Below you'll find density, mean nearest-neighbour distance and band gap for 11 crystals that contain arsenic. These are calculated values. I used GPAW with LDA.

```
crystal       structure  density (g/cm³)  mean nearest-neighbour distance (Å)  band gap (eV)
CaRu2As2         I4/mmm            7.532                               2.5551            0.0
CdSnAs2           I-42d            5.864                               2.5964            0.0
Ga2In4Sb3As3      P-4m2            5.805                               2.5940            0.0
Ga3As2N           I-4m2            5.705                               2.2339            0.0
AlIn2B3As6           Cm            5.443                               2.1763            0.0
GaIn2AsP2         I-4m2            5.067                               2.4658            0.4
Al3BiAs2           P3m1            4.861                               2.4845            0.0
Ga2AsP              R3m            4.813                               2.3754            1.0
AlBAs2              R3m            4.396                               2.1616            0.3
Mg6BiAs3             Cm            4.375                               2.6491            0.5
Al3InAsP3          Pmm2            3.477                               2.3912            1.2
```

For density, CaRu2As2 is at the top with 7.532 g/cm³. Al3InAsP3 is at the bottom with 3.477 g/cm³. Crystals with a higher density mostly have a smaller band gap. It's a tendency, not a rule. It doesn't hold for every pair. GaIn2AsP2 has a density of 5.067 g/cm³ and Al3BiAs2 one of 4.861 g/cm³. Still, the band gap of GaIn2AsP2 (0.4 eV) is larger than that of Al3BiAs2 (0.0 eV). Al3BiAs2 and Ga2AsP have nearly the same density, 4.861 g/cm³ and 4.813 g/cm³. Their band gaps differ clearly: 0.0 eV against 1.0 eV. The 4 crystals that contain aluminium have a mean density of 4.544 g/cm³. The others average 5.594 g/cm³.

Volumes from LDA are usually a bit smaller than measured ones, and densities therefore a bit too high. Not all of these crystals may be possible to make. The calculations do not show that, and some exist only on paper.